Calculated here with PET-OMAD-S in UPET: Young's modulus, elastic constant C44 and elastic constant C13 of 18 crystals that contain selenium, one row per crystal.

| crystal | structure | Young's modulus (GPa) | C44 (GPa) | C13 (GPa) |
|---|---|---|---|---|
| LiMoSe2 | R-3m | 84.5 | 32 | 55 |
| AlGaSe3 | R3c | 78.3 | 21 | 46 |
| MgCdTeSe | P4/mmm | 74.9 | 23 | 32 |
| GeSn2Te2Se | P-3m1 | 62.3 | 44 | 41 |
| Pb3SeS2 | I4/mmm | 62.0 | 11 | 11 |
| KYSe2 | R-3m | 60.7 | 25 | 23 |
| CdSnPbSe3 | P3m1 | 60.6 | 30 | 43 |
| MgGeSe3 | R-3 | 58.9 | 19 | 40 |
| Sn5Te4Se | I4/mmm | 56.2 | 9 | 8 |
| InCuSe2 | I-42d | 54.0 | 30 | 53 |
| Zn2HgTe2Se | I-4m2 | 53.0 | 29 | 42 |
| GaAg2BSe4 | I-4 | 47.6 | 16 | 57 |
| Hg5Te4Se | I4/mmm | 44.9 | 9 | 28 |
| Mg3ZnSe4 | P3m1 | 39.6 | 12 | 36 |
| Hg5Se2S3 | I-4m2 | 37.6 | 21 | 49 |
| Cd3HgTeSe3 | P3m1 | 37.4 | 12 | 34 |
| CsAg4Se3 | P4/mmm | 27.1 | 14 | 30 |
| ZrSnSe4 | I-4 | 11.0 | 9 | 15 |

On the whole, elastic constant C13 and elastic constant C44 rise together. Where the elastic constant C13 is higher, the elastic constant C44 is mostly higher too. Not every pair follows the tendency. The elastic constant C13 of GaAg2BSe4 is higher than that of GeSn2Te2Se (57 GPa versus 41 GPa), while its elastic constant C44 of 16 GPa is lower than the 44 GPa of GeSn2Te2Se. The highest elastic constant C13 in the table belongs to GaAg2BSe4 (57 GPa), the lowest elastic constant C13 to Sn5Te4Se (8 GPa).